Germanium-doped crystals that contain phosphorus: change in volume per atom and maximum gap near the Fermi level

For 6 germanium-doped crystals that contain phosphorus, the table gives change in volume per atom and maximum gap near the Fermi level as calculated with PBE in the unnamed plane-wave code.

```json
[
  {"crystal": "Al6GaAs2P5", "crystal structure": "R3m", "defect": "Ge-doped, cell of 42 atoms", "change in volume (%)": 0.2, "max. gap near the Fermi level (eV)": 0.8},
  {"crystal": "Al2GaP3", "crystal structure": "Cm", "defect": "Ge-doped, cell of 24 atoms", "change in volume (%)": 0.5, "max. gap near the Fermi level (eV)": 0.9},
  {"crystal": "InP", "crystal structure": "wurtzite", "defect": "Ge-doped, cell of 36 atoms", "change in volume (%)": -0.4, "max. gap near the Fermi level (eV)": 0.2},
  {"crystal": "Ga3As2P", "crystal structure": "Cm", "defect": "Ge-doped, cell of 36 atoms", "change in volume (%)": 0.8, "max. gap near the Fermi level (eV)": 0.5},
  {"crystal": "Ga2AsP", "crystal structure": "C2", "defect": "Ge-doped, cell of 36 atoms", "change in volume (%)": 0.8, "max. gap near the Fermi level (eV)": 0.5},
  {"crystal": "Al7InAs2P6", "crystal structure": "C2", "defect": "Ge-doped, cell of 32 atoms", "change in volume (%)": 0.6, "max. gap near the Fermi level (eV)": 1.1}
]
```

Sorting by change in volume per atom leaves the maximum gap near the Fermi level without any clear pattern.